The table below lists the band gaps of 11 crystals that contain nitrogen, calculated with HSE06 in VASP 6.6.1. The mean atomic mass needs no calculation of this kind, since it follows from the formula of each crystal.

```
crystal           mean atomic mass (u)  band gap (eV)
ScInN2 (P-3m1)                   46.95          2.118
NbAgN2 (R-3m)                    57.20          1.677
NbCuN2 (R-3m)                    46.12          1.292
Al3Si5N9O (Pbcm)                 20.19          2.565
KNO3 (R3m)                       20.22          5.117
Sc2GaN3 (C2/c)                   33.61          2.061
NbAuN2 (R-3m)                    79.47          0.761
BePbN2 (I-42d)                   61.06          1.212
Mg2SbN3 (Cmc2_1)                 35.40          2.780
TiNbN2 (P4/mmm)                  42.20          0.000
BeCN2 (I-42d)                    12.26          5.187
```

The mean atomic mass and the band gap mostly move in opposite directions here: when the mean atomic mass is higher, the band gap tends to be smaller. This does not hold for NbAgN2 and TiNbN2. Although NbAgN2 has a higher mean atomic mass, 57.20 u against 42.20 u, its band gap of 1.677 eV is larger than the 0.000 eV of TiNbN2.